For 17 crystals of space group C2/m we tabulate the mean nearest-neighbour distance and density. These are computed results, obtained with rev-vdW-DF2 using VASP. Bear in mind that the mean atomic mass is a property of the formula alone and not an output of the calculations.

```
crystal   mean nearest-neighbour distance (Å)  mean atomic mass (u)  density (g/cm³)
CoAuBi4                                2.9026                181.97            12.09
CoAuSb4                                2.7846                123.82             9.00
ReMoTe4                                2.7028                132.09             8.62
CoAuAs4                                2.5471                 92.60             8.44
Bi2Te2O                                2.8305                137.83             8.29
HfTeSe                                 2.7390                128.35             7.71
In2Te3                                 2.9691                122.49             6.60
Te                                     3.1798                127.60             6.57
Sb2Te3                                 2.9052                125.26             6.43
PbSnS2                                 2.9194                 97.51             6.36
In3Se4                                 2.7519                 94.33             6.12
Se                                     2.6864                 78.97             5.76
Sn3SeS2                                2.6520                 83.20             5.51
Si3PbC                                 2.1101                 60.69             5.45
Sn3Se2S4                               2.6206                 71.37             4.91
B3SbN2                                 1.6320                 30.37             4.41
AlInBr4                                2.6326                 76.90             4.32
```

For the mean nearest-neighbour distance, the extremes are Te (3.1798 Å) and B3SbN2 (1.6320 Å), the former being the largest and the latter the smallest. The mean nearest-neighbour distance and the mean atomic mass tend to rise together: a larger mean nearest-neighbour distance mostly goes with a higher mean atomic mass. The trend does not hold for PbSnS2 and ReMoTe4. Although the mean nearest-neighbour distance of PbSnS2 is larger (2.9194 Å against 2.7028 Å), its mean atomic mass of 97.51 u is lower than the 132.09 u of ReMoTe4.